Computed density and mean nearest-neighbour distance across crystals of space group Amm2 that contain nitrogen

The values below are density and mean nearest-neighbour distance of 7 crystals of space group Amm2 that contain nitrogen, computed with r2SCAN as implemented in VASP. Mean atomic masses are taken from the formulas, while all other values are calculated.

| crystal | density (g/cm³) | mean atomic mass (u) | mean nearest-neighbour distance (Å) |
|---|---|---|---|
| TaNb4N5 | 9.525 | 62.26 | 2.23 |
| Nb6SiC2N3 | 7.444 | 54.30 | 2.26 |
| ZrNb2N3 | 7.803 | 53.18 | 2.24 |
| ZrTi7N4 | 5.206 | 40.19 | 2.08 |
| ZrPN3 | 3.756 | 32.84 | 1.73 |
| Sc3Al2InN6 | 4.305 | 32.31 | 2.01 |
| Sc5GaN6 | 4.001 | 31.55 | 2.09 |

- As a tendency, the mean nearest-neighbour distance grows with the density across these crystals.
- TaNb4N5 has a higher density than Nb6SiC2N3 (9.525 g/cm³ against 7.444 g/cm³), yet its mean nearest-neighbour distance is smaller: 2.23 Å against 2.26 Å.
- Of all entries, Nb6SiC2N3 has the largest mean nearest-neighbour distance, 2.26 Å, and ZrPN3 the smallest, 1.73 Å.